For 11 crystals that contain arsenic, the Debye temperature and elastic constant C13 given here were computed at the LDA level using CP2K 2026.2.

| crystal | elastic Debye temperature (K) | C13 (GPa) |
|---|---|---|
| Al3As2P (I-4m2) | 435 | 58.5 |
| Al2GaAs2P (I-4m2) | 407 | 57.7 |
| Ga4AsP3 (I-42m) | 415 | 60.5 |
| AlGa2As2N (P3m1) | 364 | 51.2 |
| Al3BiSbAs (P3m1) | 279 | 29.2 |
| In3AsPN (P3m1) | 265 | 51.1 |
| Ga4Sb2AsP (I-4) | 318 | 47.9 |
| Al2BiAs (P3m1) | 266 | 27.6 |
| AsI3 (P-31m) | 112 | 3.8 |
| In4Sb2AsP (I-4) | 230 | 43.3 |
| GaIn2As2P (I-4m2) | 289 | 51.5 |

There is a general tendency for the Debye temperature to increase along with the elastic constant C13, with some departures from it. A case that does not fit is the comparison of In3AsPN (elastic constant C13 51.1 GPa, Debye temperature 265 K) with Al3BiSbAs (elastic constant C13 29.2 GPa, Debye temperature 279 K), where the higher elastic constant C13 is accompanied by a lower Debye temperature. The elastic constant C13 is highest for Ga4AsP3 and lowest for AsI3, with values of 60.5 GPa and 3.8 GPa respectively.